# Computed band gap and mean nearest-neighbour distance across sheets that contain selenium

Here you will find 10 sheets that contain selenium together with their band gap and mean nearest-neighbour distance. Every value comes from an LDA calculation run in VASP 6.6.1.

| crystal | band gap (eV) | mean nearest-neighbour distance (Å) |
|---|---|---|
| W3TeSeS4 | 1.76 | 2.433 |
| ZrHfSeS5 | 0.70 | 2.372 |
| Sn2Se3S | 0.67 | 2.638 |
| Sn8TeSe4S3 | 0.63 | 2.653 |
| Nb4Te3Se4S | 0.00 | 2.574 |
| ZrSnSeS3 | 0.00 | 2.528 |
| Fe4SeS3 | 0.00 | 2.145 |
| LuNbSe6 | 0.00 | 2.577 |
| Zr2VSe6 | 0.00 | 2.536 |
| FeSe | 0.00 | 2.260 |

The mean nearest-neighbour distance spans from 2.145 Å for Fe4SeS3 up to 2.653 Å for Sn8TeSe4S3. If you compare band gap with mean nearest-neighbour distance row by row, no consistent trend shows up.